The table below lists the maximum shift of a host atom and defect formation energy of 10 gallium vacancies, as calculated with PET-OMat-S in UPET 0.3.1.

| crystal | crystal structure | defect | max. shift of a host atom (Å) | defect formation energy (eV) |
|---|---|---|---|---|
| Be3Ga | P-6m2 | Ga vacancy, cell of 47 atoms | 0.1 | −0.470 |
| AlGa4PN4 | R3m | Ga vacancy (site 1 of 4), cell of 29 atoms | 0.8 | 0.044 |
| Ga3Sb2As | I-4m2 | Ga vacancy (next to 4 Sb), cell of 29 atoms | 0.4 | 1.812 |
| Mn3Ga | I4/mmm | Ga vacancy, cell of 31 atoms | 0.1 | 2.423 |
| GaInN2 | P3m1 | Ga vacancy (site 2 of 2), cell of 31 atoms | 0.3 | 6.163 |
| Al3Ga2InN6 | Cm | Ga vacancy (site 2 of 2), cell of 35 atoms | 0.3 | 6.939 |
| AlGa4InN6 | Cm | Ga vacancy (site 2 of 4), cell of 35 atoms | 0.2 | 7.121 |
| ScAl3Ga2N6 | Cm | Ga vacancy (site 1 of 2), cell of 35 atoms | 0.2 | 7.216 |
| LaGaO3 | R-3c | Ga vacancy, cell of 29 atoms | 0.3 | 8.154 |
| Al3GaO6 | R3 | Ga vacancy, cell of 39 atoms | 0.2 | 8.379 |

No clear relation between the maximum shift of a host atom and the defect formation energy appears in this table. At the upper end of the range of defect formation energies stands the Ga vacancy in Al3GaO6 with 8.379 eV, and at the lower end the Ga vacancy in Be3Ga with −0.470 eV. Only neutral defects are treated, and the energies assume that atoms are exchanged with the pure elements.